On the electron affinity and band gap of single layers

The following table gives the calculated electron affinity and band gap of 15 single layers. The calculations were carried out with HSE06 in VASP 6.6.1. All calculations were performed on structures that had been relaxed with PBE beforehand.

\begin{tabular}{lrr}
\hline
crystal & electron affinity (eV) & band gap (eV) \\
\hline
Zr4Te3SeS4 & 4.73 & 0.46 \\
CrMoGe2Te6 & 4.58 & 0.88 \\
Bi2Se2O & 4.16 & 1.62 \\
VReS4 & 4.88 & 1.73 \\
In2S3 & 5.62 & 1.89 \\
As2Se3 & 3.45 & 2.58 \\
PI3 & 3.86 & 2.68 \\
GaInS2 & 4.09 & 2.78 \\
ZnSn2O3 & 2.54 & 2.97 \\
ZnCdI4 & 3.72 & 3.22 \\
MnI2 & 3.18 & 3.34 \\
CaO & 1.21 & 3.58 \\
PbBr2 & 4.04 & 3.64 \\
SrCa3Cd4Br16 & 3.73 & 4.55 \\
NiF2 & 3.71 & 6.11 \\
\hline
\end{tabular}

- Of all entries, the electron affinity of In2S3 is the largest, with 5.62 eV. The electron affinity of CaO is the smallest, with 1.21 eV.
- In general, a larger band gap is accompanied by a smaller electron affinity, although the relation is not strict.
- The tendency does not hold for PbBr2 and As2Se3. Here PbBr2 has the larger band gap (3.64 eV, against 2.58 eV for As2Se3), but its electron affinity, 4.04 eV, is larger than the 3.45 eV found for As2Se3.
- A further exception is provided by SrCa3Cd4Br16 and ZnSn2O3. The larger band gap is found for SrCa3Cd4Br16 (4.55 eV against 2.97 eV), yet its electron affinity of 3.73 eV is larger than the 2.54 eV obtained for ZnSn2O3.
- Although CaO and PbBr2 hardly differ in the band gap, at 3.58 eV and 3.64 eV, a clear difference is seen in the electron affinity, at 1.21 eV and 4.04 eV.
- A mean electron affinity of 2.64 eV is obtained for the 3 crystals that contain oxygen, as compared with 4.13 eV for the others.